# Results for crystals of space group C2 that contain nitrogen: lattice parameter c, band gap, volume per atom and density

For 9 crystals of space group C2 that contain nitrogen, the following table gives the lattice parameter c, band gap, volume per atom and density as calculated with PBE in SIESTA.

\begin{tabular}{lrrrr}
\hline
crystal & c (Å) & band gap (eV) & volume per atom (Å³) & density (g/cm³) \\
\hline
In4N3F3 & 5.8833 & 0.000 & 14.90 & 6.22 \\
NaLi3H8N4 & 5.0192 & 2.544 & 9.26 & 1.21 \\
Sc4N3F3 & 5.7386 & 1.947 & 13.12 & 3.53 \\
Al2GaIn2N5 & 7.3859 & 1.406 & 12.93 & 5.44 \\
Al4N3F3 & 5.2741 & 2.834 & 10.07 & 3.41 \\
Y4N3F3 & 6.0364 & 1.662 & 16.16 & 4.67 \\
Ti2Cr6CN3 & 5.6323 & 0.000 & 10.50 & 6.09 \\
YSc2Al2InN6 & 5.5610 & 1.468 & 11.50 & 5.19 \\
Ti7CrCN3 & 5.8663 & 0.000 & 12.58 & 4.85 \\
\hline
\end{tabular}

The volume per atom is largest for Y4N3F3, at 16.16 Å³, and smallest for NaLi3H8N4, at 9.26 Å³. In most cases, a crystal with a larger volume per atom also has a larger lattice parameter c.

In4N3F3 and Al2GaIn2N5 go against this tendency: In4N3F3 has the larger volume per atom (14.90 Å³ against 12.93 Å³), yet its lattice parameter c is smaller (5.8833 Å against 7.3859 Å). The 4 crystals that contain fluorine have a mean volume per atom of 13.56 Å³, the others a mean of 11.35 Å³. PBE tends to give band gaps below the measured values.